For this table I ran UPET with PET-OMat-S+D3(BJ) on 15 point defects in crystals that contain silicon and took their distance to the site's neighbours and change in volume per atom from the output.

| crystal | crystal structure | defect | mean distance to neighbours (Å) | change in volume (%) |
|---|---|---|---|---|
| SiO2 | C2 | Ag-doped, cell of 24 atoms | 1.9804 | -4.579 |
| Si2GeN4 | Pm | 12.5% C | 1.8308 | 2.147 |
| SiSe2 | Ibam | Cu-doped, cell of 36 atoms | 2.3645 | -1.131 |
| SiGe2Sn3N8 | Pm | 6.25% C | 1.9192 | 0.530 |
| Ti2Pt2SiGe | P-4m2 | Cu-doped, cell of 48 atoms | 2.4857 | -0.721 |
| SiC | P6_3mc | 16.7% Ge | 2.4146 | 11.481 |
| TiSiO4 | Pnc2 | Zr-doped, cell of 24 atoms | 2.0819 | 2.676 |
| Si3GeC4 | P-43m | In-doped, cell of 32 atoms | 2.1378 | 2.315 |
| Si3N4 | I-43d | Se-doped, cell of 28 atoms | 2.1801 | 5.529 |
| SrSi2 | P4_332 | Al-doped, cell of 24 atoms | 2.4341 | 0.983 |
| Y2Si2O7 | P2_1/c | 25% Zr | 2.1818 | -1.647 |
| Zr2SiGeO8 | I-4 | Ta-doped, cell of 48 atoms | 2.1328 | -0.996 |
| Sr3SiO | Pnma | 12.5% P | 2.7974 | 4.409 |
| Li2SiO3 | Cmc2_1 | Al-doped, cell of 36 atoms | 1.7609 | 1.130 |
| BaCuSi2P3 | P2_1/m | Sr-doped, cell of 42 atoms | 3.2570 | -1.101 |

As far as I can tell, knowing the change in volume per atom of a crystal in this set tells you little about its distance to the site's neighbours. Of all the crystals here, SiC with 16.7% Ge has the largest change in volume per atom, 11.481 %, and Ag-doped SiO2 the smallest change in volume per atom, -4.579 %.